**Density, volume per atom and formation energy of crystals of three elements**

Using VASP 6.6.1 with r2SCAN, we computed the density, volume per atom and formation energy of 10 crystals of three elements. The table gives the values.

```
crystal             density (g/cm³)  volume per atom (Å³)  formation energy (eV/atom)
ZnHg4Te5 (R3m)                 7.32                  34.1                     −0.2523
SiSnC2 (P3m1)                  5.03                  14.1                      0.9359
Cu4TeSe5 (I4/m)                6.92                  18.6                     −0.0340
Zn6Te5Se (Cmmm)                6.66                  23.1                     −0.2635
AlCu6Bi (Pmm2)                 9.13                  14.0                      0.0506
Na2MgPb (P6_3/mmc)             4.07                  28.3                     −0.2519
In5Sb2As3 (C2)                 5.58                  31.0                     −0.3222
NiPt3As8 (R-3)                 9.79                  17.6                     −0.5126
ZrSn3S8 (R-3m)                 4.09                  23.8                     −0.7713
TlCuTe2 (I-42d)                6.91                  31.4                     −0.1821
```

No clear trend linked the volume per atom to the density in this set of crystals. The density of a crystal equals its mean atomic mass divided by its volume per atom. In u and Å³, a factor of 1.6605 converts the result to g/cm³.